### Crystals of four elements compared by densities of states near the Fermi level

For 9 crystals of four elements we calculated the densities of states near the Fermi level with PW91, using Quantum ESPRESSO. The results are collected in the table below. Keep in mind that the geometries come from an earlier relaxation with PBE. The mean atomic mass in the table is not a calculated result. It follows directly from the formula.

<table>
<tr><th>crystal</th><th>structure</th><th>mean atomic mass (u)</th><th>DOS within 0.2 eV of the Fermi level (states/eV per atom)</th></tr>
<tr><td>TiMoCN</td><td>R3m</td><td>42.5</td><td>0.40</td></tr>
<tr><td>Ru2Mo2CN3</td><td>P3m1</td><td>56.0</td><td>0.84</td></tr>
<tr><td>Hf3TiC2N2</td><td>P4mm</td><td>79.4</td><td>0.25</td></tr>
<tr><td>AlAgRhRu</td><td>F-43m</td><td>84.7</td><td>1.22</td></tr>
<tr><td>CaIn2BiP</td><td>P6_3mc</td><td>101.9</td><td>0.11</td></tr>
<tr><td>TaNb2WGe4</td><td>R3m</td><td>105.1</td><td>0.57</td></tr>
<tr><td>Sr2AlIn2Pb</td><td>P3m1</td><td>106.5</td><td>0.55</td></tr>
<tr><td>LuRe2SiC</td><td>Cmcm</td><td>117.5</td><td>0.44</td></tr>
<tr><td>PtIrSiGe</td><td>Pm</td><td>122.0</td><td>0.15</td></tr>
</table>

Knowing the density of states near the Fermi level of a crystal in this set does not tell you much about its mean atomic mass. The highest density of states near the Fermi level in the table belongs to AlAgRhRu, and the lowest density of states near the Fermi level belongs to CaIn2BiP.